Using VASP 6.6.1 at the PBEsol level, the defect formation energy and maximum gap near the Fermi level were computed for 10 fluorine interstitials, and the table below reports them.

```
crystal	crystal structure	defect	defect formation energy (eV)	max. gap near the Fermi level (eV)
BN	zinc blende	F interstitial, cell of 55 atoms	9.79	2.28
MgZnSi2O6	R3	F interstitial, cell of 41 atoms	2.15	2.08
Ga2InN3	P-3m1	F interstitial, cell of 25 atoms	1.75	1.03
GaN	wurtzite	F interstitial, cell of 37 atoms	1.21	1.99
Ge3N4	I-43d	F interstitial, cell of 29 atoms	1.06	1.65
CrGaO3	R32	F interstitial, cell of 41 atoms	0.32	0.84
Zn2SeS	P3m1	F interstitial, +3% biaxial strain in the (0001) plane, cell of 37 atoms	-1.21	1.56
CuI	zinc blende	F interstitial, cell of 33 atoms	-1.70	1.34
BeCdSeS	Pmm2	F interstitial, cell of 33 atoms	-2.05	1.63
MgMn4O6	P-1	F interstitial, cell of 34 atoms	-2.30	0.41
```

The two properties tend to move together: where the maximum gap near the Fermi level is larger, the defect formation energy is usually higher too. One exception is the F interstitial in BeCdSeS compared with the F interstitial in Ga2InN3. Although the maximum gap near the Fermi level of the F interstitial in BeCdSeS is larger, at 1.63 eV against 1.03 eV, its defect formation energy of -2.05 eV is lower than the 1.75 eV of the F interstitial in Ga2InN3. The comparison of the F interstitial in CuI with the F interstitial in CrGaO3 gives another exception. Although the maximum gap near the Fermi level of the F interstitial in CuI is larger at 1.34 eV, against 0.84 eV for the F interstitial in CrGaO3, its defect formation energy of -1.70 eV is lower than the 0.32 eV found for the F interstitial in CrGaO3. A mean defect formation energy of 3.45 eV is found for the 4 crystals that contain nitrogen, and one of -0.80 eV for the remaining crystals. Among all entries, the F interstitial in BN shows the highest defect formation energy and the F interstitial in MgMn4O6 the lowest defect formation energy, with values of 9.79 eV and -2.30 eV respectively. Each defect is neutral, and its energy is for atoms exchanged with the pure elements.